**Crystals that contain lithium and their calculated elastic constant C33, mean nearest-neighbour distance and longitudinal speed of sound**

We used UPET with PET-OMAD-S to calculate the elastic constant C33, mean nearest-neighbour distance and longitudinal speed of sound of 9 crystals that contain lithium, and the table summarizes what came out.

| crystal | C33 (GPa) | mean nearest-neighbour distance (Å) | longitudinal speed of sound (km/s) |
|---|---|---|---|
| Li7TaO6 (R3) | 180.3 | 1.918 | 6.55 |
| Li2NbSbO6 (R-3) | 247.8 | 1.968 | 7.05 |
| LiInS2 (I-42d) | 55.5 | 2.429 | 4.13 |
| LiGaSe2 (I-42d) | 52.3 | 2.440 | 3.74 |
| LiPt (WC type) | 177.9 | 2.622 | 4.14 |
| LiCu2AgTe2 (P-3m1) | 79.9 | 2.646 | 3.25 |
| LiIn2AgTe4 (I-4) | 46.6 | 2.743 | 3.09 |
| LiBiSe2 (R-3m) | 54.4 | 2.826 | 3.19 |
| BaLiAs (P-6m2) | 64.9 | 2.874 | 3.68 |

The elastic constant C33 is highest for Li2NbSbO6 (247.8 GPa) and lowest for LiIn2AgTe4 (46.6 GPa). The elastic constant C33 tends to follow the longitudinal speed of sound, being higher for most crystals whose longitudinal speed of sound is higher. LiInS2 and LiCu2AgTe2 run against this tendency. Although the longitudinal speed of sound of LiInS2 is higher, 4.13 km/s as against 3.25 km/s, its elastic constant C33 (55.5 GPa) is lower than that of LiCu2AgTe2 (79.9 GPa). LiInS2 and LiPt differ little in longitudinal speed of sound, at 4.13 km/s and 4.14 km/s, but clearly in elastic constant C33, at 55.5 GPa and 177.9 GPa.